Table of formation energy, maximum atomic spin moment and volume per atom for crystals that contain oxygen

This table gathers calculated formation energy, maximum atomic spin moment and volume per atom for 9 crystals that contain oxygen. The calculations were done in VASP with PBE+U.

| crystal | structure | formation energy (eV/atom) | max. spin moment of an atom (μB) | volume per atom (Å³) |
|---|---|---|---|---|
| Na2Mn2Sb2O7 | P-3m1 | -1.76 | 4.0 | 18.7 |
| Y4NiAgO8 | Cmmm | -2.70 | 1.6 | 13.2 |
| CrHgSbO4 | Pnma | -1.37 | 3.7 | 16.6 |
| RbCoW2O8 | C2/m | -1.95 | 3.2 | 18.8 |
| GdInSe2O | P4/nmm | -2.06 | 6.8 | 22.2 |
| ScV3CdO8 | Cmc2_1 | -2.60 | 1.9 | 12.2 |
| V6Ag3O13 | C2/m | -1.98 | 1.5 | 12.1 |
| MnNi2BiO6 | R3 | -1.44 | 3.1 | 11.3 |
| Rb2EuNb2O7 | I4/mmm | -2.93 | 6.6 | 15.7 |

The largest volume per atom belongs to GdInSe2O (22.2 Å³). The smallest volume per atom belongs to MnNi2BiO6 (11.3 Å³). As a rule of thumb for this table, the volume per atom is larger in crystals whose maximum atomic spin moment is larger. The tendency does not hold everywhere. Compare Rb2EuNb2O7 and RbCoW2O8: the maximum atomic spin moment is 6.6 μB for Rb2EuNb2O7 and 3.2 μB for RbCoW2O8, while the volume per atom is 15.7 Å³ for Rb2EuNb2O7 and 18.8 Å³ for RbCoW2O8, so the volume per atom of Rb2EuNb2O7 is smaller.

Whether all of these crystals can be made is not something these calculations can answer, and some of them have so far only been described on paper.